This page collects the calculated mean nearest-neighbour distance, effective hole mass and density of 13 crystals of four elements, obtained with optB88-vdW in SIESTA.

| crystal | mean nearest-neighbour distance (Å) | hole mass (mₑ) | density (g/cm³) |
|---|---|---|---|
| Cd4SiSnO8 (P2/m) | 2.070 | 4.91 | 6.975 |
| RbYCdN2 (P222) | 2.494 | 2.43 | 4.251 |
| YGaIn2N4 (Pm) | 2.104 | 2.10 | 5.896 |
| Zr2TiSiO8 (C2/m) | 1.905 | 2.00 | 4.784 |
| ZnGeSnO4 (Imma) | 2.087 | 1.43 | 5.665 |
| Sr3Ti2SnO9 (P4/mmm) | 2.137 | 1.24 | 5.384 |
| ScTi2AuO6 (I-42m) | 2.054 | 1.15 | 6.498 |
| TiTl2As2S6 (P-3) | 2.514 | 0.53 | 4.776 |
| LiLu4InS8 (F-43m) | 2.554 | 0.48 | 5.320 |
| CaMgBiF (P4/nmm) | 2.685 | 0.38 | 5.389 |
| Zn2Cd3HgS6 (P3m1) | 2.472 | 0.35 | 4.902 |
| CaZnBiF (P4/nmm) | 2.611 | 0.32 | 6.605 |
| GaBiTeSe2 (Cm) | 2.618 | 0.30 | 5.979 |

On the whole, the mean nearest-neighbour distance is smaller where the effective hole mass is larger. Compare RbYCdN2 and ScTi2AuO6: the effective hole mass of RbYCdN2 is larger (2.43 mₑ against 1.15 mₑ), but its mean nearest-neighbour distance is larger (2.494 Å against 2.054 Å). The 3 crystals that contain cadmium have a mean effective hole mass of 2.56 mₑ, the others one of 0.99 mₑ.